Below are the density of states near the Fermi level and maximum atomic spin moment of 6 crystals of space group P-6m2. The values are results of r2SCAN calculations carried out with Quantum ESPRESSO. The crystal structures had been relaxed with PBE+D3(BJ) before these calculations. The mean atomic mass is not a result of the calculations. It follows directly from the chemical formula.

```
crystal	DOS within 0.2 eV of the Fermi level (states/eV per atom)	mean atomic mass (u)	max. spin moment of an atom (μB)
VMoS4	0.094	45.86	0.97
NbMnS4	0.385	46.01	3.14
NbFeS4	0.492	46.17	2.53
VWS4	0.095	60.50	0.96
NbReS4	0.534	67.89	0.49
TaReS4	0.680	82.57	0.00
```

Of all crystals in the table, TaReS4 has the highest density of states near the Fermi level, at 0.680 states/eV per atom. VMoS4 has the lowest, at 0.094 states/eV per atom. The mean atomic mass and the density of states near the Fermi level tend to increase together: crystals with a higher mean atomic mass mostly have a higher density of states near the Fermi level. One exception is VWS4. Its mean atomic mass is higher than that of NbMnS4 (60.50 u against 46.01 u), but its density of states near the Fermi level, 0.095 states/eV per atom, is lower than that of NbMnS4, 0.385 states/eV per atom. VMoS4 and NbFeS4 differ little in mean atomic mass (45.86 u against 46.17 u) but clearly in density of states near the Fermi level (0.094 states/eV per atom against 0.492 states/eV per atom).